We calculated the density of states near the Fermi level, lattice parameter c, mean nearest-neighbour distance and density of 13 crystals with the rutile structure with LDA in VASP. The table gives the values.

```
crystal  DOS within 0.2 eV of the Fermi level (states/eV per atom)  c (Å)  mean nearest-neighbour distance (Å)  density (g/cm³)
IrSe2                                                          1.1   3.89                                 2.43             9.60
RuSe2                                                          0.5   3.81                                 2.41             7.36
IrS2                                                           0.9   3.68                                 2.30             8.29
RuS2                                                           0.4   3.62                                 2.29             5.49
SiSe2                                                          0.2   3.59                                 2.41             5.01
Hf2N                                                           0.4   3.20                                 2.19            13.95
OsO2                                                           0.5   3.18                                 1.94            11.75
IrO2                                                           0.5   3.15                                 1.95            11.90
RhO2                                                           0.6   3.06                                 1.92             7.47
Ti2N                                                           0.5   2.98                                 2.04             5.15
TaO2                                                           0.4   2.85                                 2.00            10.26
VO2                                                            0.8   2.72                                 1.88             4.92
CuH2                                                           0.2   2.39                                 1.67             5.20
```

Crystals with a larger mean nearest-neighbour distance mostly had a larger lattice parameter c as well. Against this tendency, Ti2N had a larger mean nearest-neighbour distance than OsO2 (2.04 Å against 1.94 Å) but a lattice parameter c that was smaller (2.98 Å against 3.18 Å). For IrO2 3.15 Å, IrS2 3.68 Å, IrSe2 3.89 Å, which differed only in one element taken from further down the same group, the lattice parameter c rose at each step. Of the crystals in the table, IrSe2 had the largest lattice parameter c, at 3.89 Å, and CuH2 the smallest lattice parameter c, at 2.39 Å. We compared the 3 crystals that contain selenium with the rest: their mean lattice parameter c was 3.76 Å, compared with 3.08 Å for the others. Volumes calculated with LDA are usually slightly smaller than measured, so the densities reported here were likely slightly high.